We calculated the refractive index, Debye temperature, shear modulus and effective hole mass of 9 crystals that contain calcium with PBEsol in VASP and give the results in the table.

```
crystal    structure  long-wavelength refractive index  elastic Debye temperature (K)  shear modulus (GPa)  hole mass (mₑ)
CaCl2           Pnnm                             1.690                         257.50                12.35            3.16
CaCl2       fluorite                             1.795                         280.75                14.87            0.90
SrCaMg2O8        P-1                             1.822                         475.94                37.80            1.35
Ca4SO3         Pm-3m                             2.098                         588.56                63.04            0.68
CaAlAsO       P6_3mc                             2.584                         433.85                42.81            0.32
CaCO3           R-3c                             1.671                         501.09                32.59            2.46
CaMg2AsP        P3m1                             2.940                         436.44                40.55            0.29
CaS        rock salt                             2.283                         462.78                41.90            0.47
CaMg2C3N6       C2/m                             1.855                         487.25                26.70            1.06
```

In most cases a crystal whose effective hole mass is larger than another's has a refractive index that is lower. Compare CaCl2 (Pnnm) and CaCO3: the effective hole mass is 3.16 mₑ for CaCl2 (Pnnm) and 2.46 mₑ for CaCO3, while the refractive index is 1.690 and 1.671. So here the larger effective hole mass goes with the higher refractive index. The effective hole mass ranges from 0.29 mₑ for CaMg2AsP up to 3.16 mₑ for CaCl2 (Pnnm).